The table below lists the work function and mean nearest-neighbour distance of 9 films with (001) faces, which I calculated with PBEsol in VASP 6.6.1.

| crystal | crystal structure | film | work function (eV) | mean nearest-neighbour distance (Å) |
|---|---|---|---|---|
| PdSeS(001) | P2_1/c | 5.6 Å | 5.03 | 2.24 |
| MgNiTe4(001) | P2_1/c | 13.4 Å | 4.53 | 2.61 |
| Al5Ni(001) | P2/m | 6.6 Å | 4.15 | 2.65 |
| Ni2Cu3(001) | – | 12 Å, Cu at the surface | 4.81 | 2.45 |
| RuSi(001) | P2_13 | 9.4 Å | 4.70 | 2.40 |
| Co2Cu(001) | – | 10 Å, Cu at the surface | 4.71 | 2.43 |
| TaAlSi(001) | – | 8 Å, Al at the surface | 3.22 | 2.67 |
| LaSb(001) | rock salt | 12.9 Å | 3.87 | 3.19 |
| Fe2C(001) | Pnnm | 5.6 Å | 4.61 | 1.87 |

Of all entries, PdSeS(001) comes out with the largest work function (5.03 eV). The smallest work function is that of TaAlSi(001), at 3.22 eV. On the whole, the work function is smaller where the mean nearest-neighbour distance is larger.

An exception is Ni2Cu3(001): its mean nearest-neighbour distance is larger than that of Fe2C(001) (2.45 Å against 1.87 Å), yet its work function is larger (4.81 eV against 4.61 eV). Al5Ni(001) and TaAlSi(001) have nearly the same mean nearest-neighbour distance (2.65 Å and 2.67 Å) but clearly different work functions: 4.15 eV and 3.22 eV.